The following table summarises calculated density of states near the Fermi level and volume per atom for 13 crystals that contain indium, obtained with PW91 in SIESTA 5.4.2.

| crystal | DOS within 0.2 eV of the Fermi level (states/eV per atom) | volume per atom (Å³) |
|---|---|---|
| InCu2 (P6_3/mmc) | 0.219 | 15.466 |
| InNiCuPd (F-43m) | 0.536 | 14.821 |
| InTlSeS (P4/mmm) | 0.527 | 26.070 |
| ScTaIn2As2 (F222) | 0.529 | 20.010 |
| In2AsP (R-3m) | 0.578 | 23.049 |
| Al2InAsN2 (P3m1) | 0.122 | 16.478 |
| In3Pt2 (P-3m1) | 0.257 | 20.869 |
| InCuPd2 (P-6m2) | 0.204 | 18.463 |
| InBSb2 (R3m) | 0.174 | 27.353 |
| TaInS2 (P-6m2) | 0.370 | 21.654 |
| MnInO3 (P6_3/mmc) | 0.134 | 12.136 |
| InBAs2 (R3m) | 0.083 | 21.785 |
| TaInO2 (P-6m2) | 0.345 | 14.390 |

Of the crystals listed, InBSb2 has the largest volume per atom (27.353 Å³), while the smallest volume per atom belongs to MnInO3 (12.136 Å³). Comparing the volume per atom with the density of states near the Fermi level across the table reveals no clear trend. Although the volume per atom of TaInS2 (21.654 Å³) is close to that of InBAs2 (21.785 Å³), the density of states near the Fermi level is 0.370 states/eV per atom for the one and 0.083 states/eV per atom for the other.

The densities from PW91 are usually slightly too low, since the volumes it gives are slightly larger than measured ones.